### Band gaps computed for crystals of space group P-3m1

This file covers 10 crystals of space group P-3m1. Their band gaps are results of calculations with r2SCAN in GPAW, not measured values. All calculations start from structures previously relaxed with r2SCAN+D3(BJ). The mean atomic mass is determined by the formula and is therefore independent of the method used.

```
crystal,mean atomic mass (u),band gap (eV)
SiH,15,2.26
Al2TeSe,65,1.27
ZrHf3S8,74,1.28
TaWS4,82,0.00
WMoSe2S2,84,0.55
ZrSnSe4,88,0.65
GeSn3Se8,88,0.54
ZrSn3Se8,90,0.41
In2TeSe,109,0.62
TaPtSe4,115,0.00
```

As a tendency, the mean atomic mass is lower for crystals whose band gap is larger. In2TeSe and TaWS4 run against the tendency: with a band gap of 0.62 eV against 0.00 eV, In2TeSe has the larger band gap, whereas its mean atomic mass, 109 u against 82 u, is higher. Separating the 7 crystals that contain selenium from the others gives mean values of the band gap of 0.58 eV and 1.18 eV, respectively.